We collect here the Poisson's ratio, longitudinal speed of sound, Young's modulus and transverse speed of sound of 11 crystals of two elements. optB86b-vdW calculations in VASP provide every value.

```
crystal             Poisson's ratio  longitudinal speed of sound (km/s)  Young's modulus (GPa)  transverse speed of sound (km/s)
FeNi3 (Cu3Au type)             0.29                                6.24                  259.6                               3.4
InSb (zinc blende)             0.30                                3.42                   48.5                               1.8
ScN (zinc blende)              0.36                                7.76                  118.5                               3.6
TaC (rock salt)                0.23                                6.63                  547.4                               3.9
VC (rock salt)                 0.22                               10.20                  539.0                               6.1
GaN (zinc blende)              0.26                                7.29                  262.8                               4.2
InAs (zinc blende)             0.29                                3.93                   63.4                               2.1
SiC (zinc blende)              0.16                               12.05                  431.9                               7.6
CrN (I4/mmm)                   0.27                                8.58                  371.6                               4.8
ScIn3 (Cu3Au type)             0.32                                3.62                   64.2                               1.8
SiGe (zinc blende)             0.21                                6.23                  130.4                               3.8
```

As a rule, the crystals with the higher Poisson's ratio show the lower transverse speed of sound. One exception involves CrN and SiGe. Although CrN has the higher Poisson's ratio, with 0.27 against 0.21, its transverse speed of sound of 4.8 km/s is higher than that of SiGe, 3.8 km/s. A mean Poisson's ratio of 0.20 characterizes the 3 crystals that contain carbon, while the remaining crystals average 0.29. SiC has the lowest Poisson's ratio of the set and ScN the highest, with 0.16 and 0.36.